Below are the net spin moment per atom and volume per atom of 9 crystals that contain manganese. The calculations used PBE as implemented in the unnamed plane-wave code.

```
crystal,net moment per atom (μB),volume per atom (Å³)
MnSn2 (Fddd),0.75,20.04
NbMnGe4 (C2/m),0.25,15.51
MnRu3 (Cmmm),1.01,13.91
MnPbSe2 (I4_1/amd),0.00,24.59
Mn2HgSi (P4/mmm),1.19,14.25
MnFeCoNi (P4mm),2.18,11.90
Na2MnFeF6 (C2/m),0.90,12.63
Mn2SbCl (P-6m2),0.00,22.42
MnCuSb (I-4m2),0.00,18.82
```

The net spin moment per atom and the volume per atom tend to move in opposite directions: a larger net spin moment per atom usually comes with a smaller volume per atom. The tendency does not hold for Mn2HgSi and Na2MnFeF6. Although Mn2HgSi has a larger net spin moment per atom (1.19 μB against 0.90 μB), its volume per atom of 14.25 Å³ is larger than the 12.63 Å³ of Na2MnFeF6.

PBE usually gives volumes slightly larger than measured, and so densities slightly too low.